For 10 crystals of three elements we calculated the Poisson's ratio, shear modulus and transverse speed of sound with PET-MAD-S 1.6+D3(BJ), using UPET, and collected the results in the table below.

```
crystal   structure  Poisson's ratio  shear modulus (GPa)  transverse speed of sound (km/s)
NbGaF8         Cmmm            0.179                 33.7                              2.82
Ca4SeS3       Pm-3m            0.218                 40.1                              3.68
Sb4TeSe5         Cm            0.255                 20.9                              1.87
YIn2N3        P-3m1            0.257                100.4                              3.62
YSc2F9        P-3m1            0.319                 36.8                              3.66
AgNbO3        Fd-3m            0.320                 47.9                              2.85
MgPb2Br6      P-31m            0.325                 13.2                              1.58
NaAgCl2      P4/mmm            0.353                 13.5                              1.85
GeSn2N4      P2_1/m            0.367                 40.6                              2.66
Hg3SeS2        P3m1            0.395                 12.1                              1.25
```

As a rule, the shear modulus is higher where the transverse speed of sound is higher. This is a tendency, not a strict law. Ca4SeS3 and YIn2N3 are an example where the tendency fails: the transverse speed of sound of Ca4SeS3 is higher (3.68 km/s against 3.62 km/s), and still its shear modulus, 40.1 GPa, is lower than the 100.4 GPa found for YIn2N3.

A further exception is YSc2F9. Its transverse speed of sound is higher than that of AgNbO3 (3.66 km/s against 2.85 km/s), but its shear modulus is lower (36.8 GPa against 47.9 GPa). YIn2N3 has the highest shear modulus in the table, at 100.4 GPa. The lowest shear modulus belongs to Hg3SeS2, at 12.1 GPa. YIn2N3 and YSc2F9 have nearly the same transverse speed of sound (3.62 km/s and 3.66 km/s) but clearly different shear moduli: 100.4 GPa and 36.8 GPa.